Crystals of space group P3m1: mean nearest-neighbour distance and basal-plane product of resistivity and mean free path

This table gives 18 crystals of space group P3m1 and their mean nearest-neighbour distance and basal-plane product of resistivity and mean free path. All values come from PBE calculations run in VASP.

| crystal | mean nearest-neighbour distance (Å) | basal-plane product of resistivity and mean free path (×10⁻¹⁶ Ω m²) |
|---|---|---|
| NiIrRu | 2.6078 | 4.3 |
| NiRhRu2 | 2.5878 | 5.4 |
| FeNi2Pt | 2.5297 | 5.8 |
| FeCoPt | 2.5093 | 6.1 |
| Co2AgRh | 2.5241 | 7.0 |
| AlNiPt | 2.4902 | 7.1 |
| GaCu | 2.6035 | 7.8 |
| Hf2TiCN2 | 2.2146 | 8.9 |
| CoPdGe | 2.4841 | 9.3 |
| NbCrCN | 2.1036 | 10.9 |
| TaWC | 2.1522 | 11.8 |
| InAg2Au | 2.9221 | 12.1 |
| NbSiC2 | 1.9678 | 12.5 |
| NbCrN2 | 1.9371 | 13.6 |
| Nb2CN | 2.0333 | 14.4 |
| NbMoCN | 2.2074 | 20.6 |
| NbWCN | 2.1937 | 20.9 |
| HfTiSnN3 | 2.2049 | 21.2 |

HfTiSnN3 has the largest basal-plane product of resistivity and mean free path in the table (21.2 ×10⁻¹⁶ Ω m²). The smallest belongs to NiIrRu (4.3 ×10⁻¹⁶ Ω m²). The table shows a tendency. The larger the basal-plane product of resistivity and mean free path, the smaller the mean nearest-neighbour distance, in most cases. The tendency does not hold for InAg2Au and FeCoPt. The basal-plane product of resistivity and mean free path of InAg2Au is larger: 12.1 ×10⁻¹⁶ Ω m² against 6.1 ×10⁻¹⁶ Ω m². But its mean nearest-neighbour distance is larger: 2.9221 Å against 2.5093 Å. Going down the group gives the series NbCrCN 10.9 ×10⁻¹⁶ Ω m², NbMoCN 20.6 ×10⁻¹⁶ Ω m², NbWCN 20.9 ×10⁻¹⁶ Ω m². The basal-plane product of resistivity and mean free path grows at every step. The table holds 7 crystals that contain nitrogen. The mean basal-plane product of resistivity and mean free path is 15.8 ×10⁻¹⁶ Ω m² for these and 8.1 ×10⁻¹⁶ Ω m² for the rest.